Films that contain zirconium compared by mean nearest-neighbour distance and surface energy

The following values of the mean nearest-neighbour distance and surface energy refer to 12 films that contain zirconium and were obtained from rigid-ion Morse calculations performed with LAMMPS 22 Jul 2025.

| crystal | crystal structure | film | mean nearest-neighbour distance (Å) | surface energy (J/m²) |
|---|---|---|---|---|
| SrZrO3(001) | Pnma | 8.7 Å | 2.1524 | 1.856 |
| ZrGeO4(010) | Cmmm | 6.7 Å | 1.9070 | 2.029 |
| ZrTiO4(100) | P-42_1m | 7.2 Å | 1.9034 | 2.120 |
| ZrO2(100) | Pca2_1 | 8.0 Å | 2.0495 | 2.106 |
| Sr2ZrTiO6(100) | I4/m | 11.2 Å | 2.0671 | 1.731 |
| ZrSiO4(110) | I4_1/amd | 9.3 Å | 1.6918 | 2.271 |
| ZrTi3O8(010) | Cmmm | 10.0 Å | 1.9208 | 1.852 |
| ZrGe2O6(11-20) | P-31m | 9.8 Å | 1.8612 | 2.122 |
| Ba2ZrO4(001) | I4/mmm | 6.7 Å | 2.3365 | 0.617 |
| BaSrZr2O6(100) | I-42m | 11.6 Å | 2.1818 | 1.952 |
| ZrZnO3(11-20) | R3c | 5.3 Å | 1.9885 | 2.094 |
| CaZrO3(100) | Pnma | 5.8 Å | 2.1025 | 1.990 |

- The highest surface energy in the table belongs to ZrSiO4(110) (2.271 J/m²), the lowest to Ba2ZrO4(001) (0.617 J/m²).
- In general, a larger mean nearest-neighbour distance goes together with a lower surface energy in this set, although the relation is not strict.
- BaSrZr2O6(100) and Sr2ZrTiO6(100) illustrate that the relation is not strict: BaSrZr2O6(100) has the larger mean nearest-neighbour distance of the two (2.1818 Å against 2.0671 Å), yet the higher surface energy (1.952 J/m² against 1.731 J/m²).